## Computed mean nearest-neighbour distance and band gap for crystals that contain yttrium

The table lists the mean nearest-neighbour distance and band gap of 9 crystals that contain yttrium. All values were calculated with WC in SIESTA.

\begin{tabular}{lrrr}
\hline
crystal & structure & mean nearest-neighbour distance (Å) & band gap (eV) \\
\hline
YAl3O6 & R3 & 1.913 & 4.87 \\
YCuO2 & R-3m & 1.927 & 2.69 \\
LaYAl2O6 & Imm2 & 1.985 & 4.06 \\
LaYAl2O6 & R32 & 1.987 & 4.48 \\
YTi3N4 & Pm-3m & 2.201 & 0.00 \\
LaYBe3As4 & P-6m2 & 2.351 & 0.00 \\
RbYO2 & R-3m & 2.450 & 3.58 \\
LaYN2 & R-3m & 2.510 & 0.15 \\
YAuS2 & P3m1 & 2.594 & 0.00 \\
\hline
\end{tabular}

YAuS2 has the largest mean nearest-neighbour distance in the table, at 2.594 Å. YAl3O6 has the smallest mean nearest-neighbour distance, at 1.913 Å. Where the band gap is larger, the mean nearest-neighbour distance is usually smaller. Compare LaYAl2O6 (R32) and YCuO2. The band gap is 4.48 eV for LaYAl2O6 (R32) and 2.69 eV for YCuO2, so LaYAl2O6 (R32) has the larger band gap. Still, its mean nearest-neighbour distance of 1.987 Å is larger than the 1.927 Å of YCuO2.